Crystals that contain sodium: band gaps

Set: 11 crystals that contain sodium. Quantities: band gaps. Source: PW91 calculations in Quantum ESPRESSO 7.5. Before these calculations, the geometries were relaxed with PBE. Mean atomic mass is a property of the formula, not an output of the calculations.

```
crystal            mean atomic mass (u)  band gap (eV)
NaTaO3 (Cmcm)                     50.39           4.02
KNaLi2I2Cl2 (R3m)                 50.08           3.42
NaLiICl (R3m)                     48.07           3.31
NaLiTaNbO6 (R3)                   39.98           3.23
NaNbO3 (R3c)                      32.78           2.85
NaBiTeSe (R3m)                   109.64           1.14
NaLiS2 (P3m1)                     23.51           1.12
NaLiS2 (P-6m2)                    23.51           1.12
KNa (CsCl type)                   31.04           0.00
KNa3 (Fm-3m)                      27.02           0.00
K3Na (Fm-3m)                      35.07           0.00
```

The 3 crystals that contain oxygen have a mean band gap of 3.37 eV. The rest average 1.26 eV. A higher mean atomic mass usually goes with a larger band gap in this table. Compare NaBiTeSe and NaLiICl. NaBiTeSe has the higher mean atomic mass, 109.64 u against 48.07 u. Its band gap, 1.14 eV, is still smaller than the 3.31 eV of NaLiICl. Calculations of this kind do not show whether all of these crystals can be made. Some of them exist only on paper.